The table below covers 12 crystals that contain nickel. Its columns give the volume per atom and density of states near the Fermi level. None of these values was measured. They come from PBEsol calculations in VASP 6.6.1.

| crystal | volume per atom (Å³) | DOS within 0.2 eV of the Fermi level (states/eV per atom) |
|---|---|---|
| Fe2CoNi2Pd3 (Amm2) | 12.36 | 0.69 |
| NaScNi4Si2 (P-6m2) | 14.96 | 0.58 |
| ScZrNi3Ru3 (P-4m2) | 13.66 | 1.01 |
| NiSe (zinc blende) | 18.09 | 0.97 |
| Al6CoNi2 (I4/mmm) | 14.83 | 0.53 |
| NiMoP2 (P-3m1) | 13.12 | 0.27 |
| NiIrSi4 (R-3m) | 14.17 | 0.22 |
| Ni3Au3Sn2 (R-3m) | 15.83 | 0.46 |
| Ni3Ge (P6_3/mmc) | 10.97 | 0.65 |
| AlNi4As3 (P-6m2) | 13.76 | 0.55 |
| AlNi2 (P-3m1) | 11.19 | 0.56 |
| Co2NiPdSn4 (P-3m1) | 17.30 | 0.60 |

The volume per atom spans a range from 10.97 Å³ for Ni3Ge to 18.09 Å³ for NiSe. Sort the crystals by the volume per atom, and the density of states near the Fermi level shows no clear pattern. Compare ScZrNi3Ru3 with AlNi4As3. The volume per atom is almost equal (13.66 Å³ and 13.76 Å³). The density of states near the Fermi level is not: 1.01 states/eV per atom for ScZrNi3Ru3, 0.55 states/eV per atom for AlNi4As3.